The table below lists the volume per atom, maximum zone-centre phonon frequency without LO shift and minimum optical phonon frequency of 7 crystals that contain lead, all calculated with PET-OMat-S in UPET.

| crystal | structure | volume per atom (Å³) | max. phonon at Γ, no LO shift (cm⁻¹) | min. optical phonon at Γ (cm⁻¹) |
|---|---|---|---|---|
| HgPdPb4 | I422 | 27.39 | 128.56 | -36 |
| Si7Pb3 | I-4m2 | 25.83 | 491.38 | 18 |
| CaZrSi2Pb2 | Imm2 | 25.74 | 351.55 | -31 |
| PbClF | P4/nmm | 21.12 | 282.26 | 36 |
| TaPb2BiO6 | C2/m | 15.44 | 721.58 | -45 |
| SnPbO3 | cubic perovskite | 14.06 | 636.29 | -114 |
| BaV2PbO6 | P-6m2 | 14.00 | 647.58 | -123 |

On the whole, the maximum zone-centre phonon frequency without LO shift is lower where the volume per atom is larger, although this is a tendency and not a strict rule. Si7Pb3 and PbClF go against the tendency. Although the volume per atom of Si7Pb3 is larger (25.83 Å³ versus 21.12 Å³), its maximum zone-centre phonon frequency without LO shift is higher than that of PbClF (491.38 cm⁻¹ versus 282.26 cm⁻¹). The volume per atom is largest for HgPdPb4, at 27.39 Å³, and smallest for BaV2PbO6, at 14.00 Å³.

In the table of phonon frequencies, a negative value stands for an imaginary frequency. When one appears, the structure is not stable in this form.